## Results table: density and mean nearest-neighbour distance of crystals of space group R-3m

Below are 16 crystals of space group R-3m with their density and mean nearest-neighbour distance, as calculated using UPET with PET-OMAD-S. Unlike the other columns, the mean atomic mass is taken from the formula rather than calculated.

| crystal | density (g/cm³) | mean nearest-neighbour distance (Å) | mean atomic mass (u) |
|---|---|---|---|
| Sn2TeSe | 6.45 | 3.025 | 111.0 |
| ZnPbTe2 | 7.96 | 2.948 | 131.9 |
| Bi2Se3 | 8.17 | 2.874 | 131.0 |
| CdSn3Se2S2 | 6.01 | 2.856 | 86.3 |
| ScCuTe2 | 6.51 | 2.823 | 90.9 |
| Zn2TeSe | 6.85 | 2.697 | 84.3 |
| KCd4P3 | 5.08 | 2.673 | 72.7 |
| Mg2ZnCd4S7 | 5.05 | 2.625 | 56.3 |
| Al3Ir | 7.46 | 2.605 | 68.3 |
| SnP3 | 4.34 | 2.339 | 52.9 |
| TaWC2 | 15.24 | 2.192 | 97.2 |
| Nb4C3 | 7.86 | 2.183 | 58.2 |
| Ag2Ge2O3 | 6.84 | 2.087 | 58.4 |
| Ti4C3 | 4.32 | 2.066 | 32.5 |
| Lu2HfB6 | 10.62 | 2.056 | 65.9 |
| TiMo2B6 | 6.58 | 1.947 | 33.8 |

The largest mean nearest-neighbour distance in the table belongs to Sn2TeSe (3.025 Å), the smallest to TiMo2B6 (1.947 Å). As a general tendency, a larger mean nearest-neighbour distance goes with a higher mean atomic mass in this table. Against the tendency, KCd4P3 shows a larger mean nearest-neighbour distance than TaWC2 (2.673 Å vs. 2.192 Å), while its mean atomic mass is lower (72.7 u vs. 97.2 u). Bi2Se3 and CdSn3Se2S2 have nearly the same mean nearest-neighbour distance (2.874 Å and 2.856 Å) but clearly different mean atomic masses (131.0 u and 86.3 u).